The table below lists the band gap and electron affinity of 10 films that contain silicon, calculated with RPBE in SIESTA. Before these calculations, all structures were relaxed using PBEsol.

| crystal | crystal structure | film | band gap (eV) | electron affinity (eV) |
|---|---|---|---|---|
| Si2GeC(010) | Cm | 6.8 Å | 0.3 | 4.478 |
| Si3N4(0001) | P6_3/m | 7.3 Å | 1.8 | 3.746 |
| Al4SiO8(001) | C2/m | 14.8 Å | 2.7 | 3.731 |
| Si3Ge2(100) | C2/m | 9.8 Å, H-capped | 1.1 | 3.360 |
| Si3Sn(11-20) | R3m | 8.1 Å, H-capped | 1.3 | 3.325 |
| ZnSiN2(11-20) | R-3m | 8.5 Å | 1.6 | 3.255 |
| Si2Ge3Sn(100) | I-4m2 | 4.0 Å, H-capped | 1.6 | 2.981 |
| SiO2(100) | P2_1 | 8.7 Å | 5.5 | 2.680 |
| SiC(10-10) | P6_3mc | 10.7 Å, H-capped | 2.6 | 2.294 |
| Sr2Si(010) | Pnma | 10.2 Å | 0.5 | 0.996 |

The largest electron affinity in the table belongs to Si2GeC(010) (4.478 eV), the smallest to Sr2Si(010) (0.996 eV). There is no evident trend linking band gap to electron affinity in the data below.